### Table of Fermi velocity, lattice parameter a and formation energy, crystals with the antifluorite structure

The table below lists Fermi velocity, lattice parameter a and formation energy for 15 crystals with the antifluorite structure. All values were calculated with r2SCAN in VASP 6.6.1.

```
crystal  mean Fermi velocity (×10⁵ m/s)   a (Å)  formation energy (eV/atom)
Ta2Ni                              3.19  5.9173                       0.363
Ni2Si                              4.46  5.2632                      −0.389
Ru2P                               4.97  5.5125                      −0.357
In2Pb                              7.62  7.3277                       0.090
Al2Sn                              8.13  6.6393                       0.386
In2Si                              9.17  6.7113                       0.249
Al2Pb                              9.27  6.8468                       0.526
Al2Ni                              9.31  5.6333                      −0.459
In2Ni                             10.09  6.1696                      −0.191
Ir2Sb                             10.36  6.0262                       0.078
Zn2Ge                             10.44  5.9634                       0.078
Ag2Pb                             10.54  6.6488                       0.287
Ag2Sn                             11.54  6.4755                       0.181
Al2Cu                             11.88  5.7317                      −0.206
In2Cu                             13.15  6.2976                      −0.073
```

In2Pb has the largest lattice parameter a in the table, at 7.3277 Å. Ni2Si has the smallest, at 5.2632 Å. In most cases, a higher formation energy goes with a larger lattice parameter a. Compare Ta2Ni and In2Pb. Formation energy: 0.363 eV/atom and 0.090 eV/atom. Lattice parameter a: 5.9173 Å and 7.3277 Å. So Ta2Ni has the higher formation energy but the smaller lattice parameter a. Al2Sn and In2Si are another exception. Al2Sn has the higher formation energy (0.386 eV/atom against 0.249 eV/atom), but its lattice parameter a is smaller (6.6393 Å against 6.7113 Å). Mean lattice parameter a: 6.9411 Å for the 3 crystals that contain lead, 6.0284 Å for the rest.